### Computed band gaps: crystals of space group Pm

For this exercise we took 8 crystals of space group Pm and calculated their band gaps with revTPSS, using VASP. The results are in the table. The structures used here came from an earlier relaxation with r2SCAN. Note for beginners: the mean atomic mass was obtained from the chemical formula alone, not from the calculations.

| crystal | mean atomic mass (u) | band gap (eV) |
|---|---|---|
| Al3Ga2InN6 | 35 | 1.8 |
| Al3Ga2InP6 | 43 | 1.4 |
| Al3Ga2InAs6 | 65 | 1.1 |
| Al3Ga2InSb6 | 89 | 0.6 |
| Hf2NiPt5Si8 | 101 | 0.0 |
| NiPt3Si4 | 95 | 0.0 |
| ZrHfTi2Si2Ge2 | 71 | 0.0 |
| Zr5Hf3C2N6 | 69 | 0.0 |

The mean atomic mass and the band gap tended to move in opposite directions. Crystals whose mean atomic mass was higher mostly had a band gap that was smaller. The trend breaks for Al3Ga2InSb6 and Zr5Hf3C2N6. Although the mean atomic mass of Al3Ga2InSb6 is higher (89 u, compared with 69 u for Zr5Hf3C2N6), the band gap of Al3Ga2InSb6 is larger (0.6 eV, compared with 0.0 eV). The 4 crystals that contain indium had a mean band gap of 1.2 eV. For the other crystals the mean was 0.0 eV. For the series Al3Ga2InN6 1.8 eV, Al3Ga2InP6 1.4 eV, Al3Ga2InAs6 1.1 eV, Al3Ga2InSb6 0.6 eV, we replaced one element by the next one down its group. The band gap went down at every step.